## Results for crystals of four elements: minimum direct gap and effective electron mass

Calculated with LDA in GPAW 26.7.0 with local orbitals, the minimum direct gap and effective electron mass of 19 crystals of four elements are collected in the table below. rev-vdW-DF2 was used beforehand to relax the crystal structures. Unlike the other columns, the mean atomic mass comes directly from the formula.

```
crystal             minimum direct gap (eV)  electron mass (mₑ)  mean atomic mass (u)
Ge2BiSbTe5 (P3m1)                     0.428                0.10                123.78
GeBi3SbTe7 (P3m1)                     0.334                0.12                142.88
Pb4Te2SeS (Pm)                        0.418                0.15                149.38
GeBiSb3S7 (P3m1)                      0.345                0.20                 72.61
Ge8Te2Se5S (Pm)                       0.639                0.21                 78.95
GeBi2Sb2S7 (P-3m1)                    0.371                0.22                 79.88
Sn4TeSe2S (Pm)                        0.698                0.24                 99.06
InGe2BiS5 (P3m1)                      0.677                0.27                 69.93
Ge5Sn3Se5S3 (Pm)                      0.710                0.31                 75.64
GePbPBr (Pmn2_1)                      0.974                0.31                 97.68
SnPbSeS (P3m1)                        0.636                0.32                109.24
ZnPbNCl (P3m1)                        1.633                0.33                 80.51
Ge2Sn2TeS3 (Pm)                       0.504                0.34                 75.81
PtSn2SeS5 (P3m1)                      1.151                0.37                 74.64
InAgBrCl (Amm2)                       1.679                0.41                 84.51
HfSn2SeS5 (P3m1)                      1.099                0.45                 72.80
WMoTe2Se2 (Cm)                        0.928                0.51                115.49
ZrSn2SeS5 (P3m1)                      1.045                0.54                 63.10
ScGe2BiS5 (P3m1)                      0.888                0.72                 62.17
```

The table shows a tendency for a larger minimum direct gap to go along with a larger effective electron mass. Not every pair follows this. For ZnPbNCl, the minimum direct gap is larger than for ScGe2BiS5 (1.633 eV against 0.888 eV), but the effective electron mass is smaller (0.33 mₑ against 0.72 mₑ). The comparison of Sn4TeSe2S with Ge2Sn2TeS3 gives one more exception. Here Sn4TeSe2S shows the larger minimum direct gap, 0.698 eV against 0.504 eV, whereas its effective electron mass of 0.24 mₑ is smaller than the value of 0.34 mₑ for Ge2Sn2TeS3. Of all entries, ScGe2BiS5 has the largest effective electron mass, at 0.72 mₑ, and Ge2BiSbTe5 the smallest, at 0.10 mₑ. A mean effective electron mass of 0.16 mₑ is found for the 4 crystals that contain antimony, against 0.37 mₑ for the others.